The following table gives 13 crystals that contain oxygen together with their effective electron mass, mean nearest-neighbour distance and band gap, as obtained from r2SCAN calculations run in GPAW. The column with the mean atomic mass follows from the formula alone, not from the calculations.

| crystal | structure | electron mass (mₑ) | mean nearest-neighbour distance (Å) | mean atomic mass (u) | band gap (eV) |
|---|---|---|---|---|---|
| AlIn3O6 | R3 | 0.24 | 1.997 | 46.74 | 2.447 |
| SiO2 | Fd-3m | 0.60 | 1.611 | 20.03 | 6.045 |
| ScZn4AlO7 | P6_3/mmc | 0.32 | 1.946 | 34.27 | 2.414 |
| LuAlO3 | P6_3/mmc | 0.38 | 1.929 | 49.99 | 4.198 |
| Ba4Zr2HfTiO12 | I4mm | 0.72 | 2.221 | 57.51 | 3.101 |
| MgGeO3 | R32 | 0.33 | 1.927 | 28.99 | 3.783 |
| BaSrZrSnO6 | F-43m | 0.46 | 2.229 | 53.09 | 5.047 |
| CaCu2O2 | I4_1/amd | 0.25 | 1.936 | 39.83 | 1.703 |
| TeO2 | P4_32_12 | 1.08 | 1.871 | 53.20 | 3.494 |
| LuYO3 | Pnma | 0.47 | 2.193 | 62.37 | 5.007 |
| BaTiAl2O6 | R32 | 1.06 | 1.924 | 33.52 | 1.877 |
| ZnCdO2 | P-4m2 | 0.08 | 2.033 | 52.45 | 0.341 |
| Si2SnO6 | C2 | 0.56 | 1.659 | 30.10 | 4.195 |

As a rule, though not without exceptions, the crystals whose mean atomic mass is higher also have a larger mean nearest-neighbour distance. One exception is worth pointing out: TeO2 has a higher mean atomic mass than ScZn4AlO7 (53.20 u against 34.27 u), but its mean nearest-neighbour distance is smaller, 1.871 Å compared with 1.946 Å. Of all the crystals in the table, BaSrZrSnO6 has the largest mean nearest-neighbour distance, at 2.229 Å, and SiO2 the smallest mean nearest-neighbour distance, at 1.611 Å.